### Results for films that contain aluminium: work function, density of states near the Fermi level and surface energy

Listed below are the work function, density of states near the Fermi level and surface energy of 8 films that contain aluminium, as calculated with PBE using VASP.

| crystal | crystal structure | film | work function (eV) | DOS within 0.2 eV of the Fermi level (states/eV per atom) | surface energy (J/m²) |
|---|---|---|---|---|---|
| Al2NiRu(110) | P4/mmm | 4.2 Å | 4.77 | 0.730 | 2.0 |
| Al5Ni3Cu2(110) | P4/mmm | 6.2 Å | 4.69 | 0.480 | 1.4 |
| AlNi(10-10) | R-3m | 3.9 Å | 4.45 | 0.684 | 1.6 |
| AlW2N(10-10) | P6_3/mmc | 12.3 Å | 4.42 | 0.512 | 2.1 |
| SrAlGe(11-20) | P-6m2 | 8.7 Å | 3.73 | 0.517 | 0.8 |
| LaAlGe(110) | I4_1md | 7.7 Å | 3.56 | 0.524 | 1.0 |
| CaAl2C2(110) | P2/m | 10.0 Å | 3.31 | 0.217 | 0.4 |
| ZrAl(11-20) | WC type | 7.7 Å | 3.15 | 0.795 | 1.3 |

The largest work function in the table is found for Al2NiRu(110), at 4.77 eV, and the smallest for ZrAl(11-20), at 3.15 eV. The work functions and surface energies in the table are broadly correlated: crystals with a larger work function mostly show a higher surface energy. This trend is not followed by Al5Ni3Cu2(110) and AlW2N(10-10). For Al5Ni3Cu2(110), the work function is 4.69 eV and the surface energy is 1.4 J/m², while for AlW2N(10-10) they are 4.42 eV and 2.1 J/m². Thus the work function of Al5Ni3Cu2(110) is larger, but its surface energy is lower. When the crystals are divided according to whether they contain nickel, the mean work function is 4.64 eV for the 3 that do and 3.63 eV for those that do not.